The table lists the maximum zone-centre phonon frequency without LO shift and elastic constant C11 of 9 crystals of space group R3m that contain phosphorus, calculated with PET-OMAD-S in UPET 0.3.1.

| crystal | max. phonon at Γ, no LO shift (cm⁻¹) | C11 (GPa) |
|---|---|---|
| Al5As2PN2 | 692.6 | 124 |
| B5As2PN2 | 1089.9 | 264 |
| In5As2PN2 | 512.4 | 106 |
| In4Sb2AsP | 295.8 | 78 |
| In5SbAs2P2 | 312.9 | 90 |
| AlGa3P4 | 439.0 | 148 |
| B2PN | 995.4 | 404 |
| Al3In2As3P2 | 427.1 | 115 |
| Ga5As2PN2 | 604.9 | 138 |

Of all entries, B2PN has the highest elastic constant C11, at 404 GPa, and In4Sb2AsP the lowest, at 78 GPa. For most crystals in the table, a higher maximum zone-centre phonon frequency without LO shift is accompanied by a higher elastic constant C11. Against this tendency, the elastic constant C11 of Al5As2PN2 (124 GPa) is lower than that of AlGa3P4 (148 GPa), even though the maximum zone-centre phonon frequency without LO shift of Al5As2PN2 (692.6 cm⁻¹) is higher than that of AlGa3P4 (439.0 cm⁻¹). The 4 crystals that contain indium have a mean elastic constant C11 of 97 GPa, the remaining ones a mean of 216 GPa. The series B5As2PN2 264 GPa, Al5As2PN2 124 GPa, Ga5As2PN2 138 GPa, In5As2PN2 106 GPa differs only in one element, taken from successive periods of the same group. The elastic constant C11 changes direction along the series.